Computed volume per atom and density of crystals that contain scandium

Listed here are 8 crystals that contain scandium with their volume per atom and density. These are calculated values, obtained with LDA in VASP, not measurements. The mean atomic mass is not a result of the calculations. It follows directly from the chemical formula.

```
crystal     structure  mean atomic mass (u)  volume per atom (Å³)  density (g/cm³)
MgSc2Se4       spinel                  61.4                  23.6              4.3
Sc3In      Cu3Au type                  62.4                  21.2              4.9
ScIn3      Cu3Au type                  97.4                  21.2              7.6
ScSi             Cmcm                  36.5                  17.2              3.5
ScPt        CsCl type                 120.0                  16.9             11.8
ScAl3      Cu3Au type                  31.5                  16.4              3.2
ScGa3      Cu3Au type                  63.5                  16.0              6.6
Ba2ScNbO6       Fm-3m                  50.9                  13.5              6.3
```

- As a rule, crystals with a higher density also have a higher mean atomic mass, though the tendency is not strict.
- One exception is Ba2ScNbO6. Its density is higher than that of MgSc2Se4 (6.3 g/cm³ against 4.3 g/cm³), yet its mean atomic mass is lower (50.9 u against 61.4 u).
- The lower density of MgSc2Se4 compared with Ba2ScNbO6, despite its heavier atoms, comes from the space each atom occupies: 23.6 Å³ for MgSc2Se4, against 13.5 Å³ for Ba2ScNbO6.
- Of the crystals listed, ScPt has the highest density, at 11.8 g/cm³, and ScAl3 has the lowest density, at 3.2 g/cm³.
- A simple case is the series ScAl3 3.2 g/cm³, ScGa3 6.6 g/cm³, ScIn3 7.6 g/cm³: one element steps down its group, and with every step the density rises.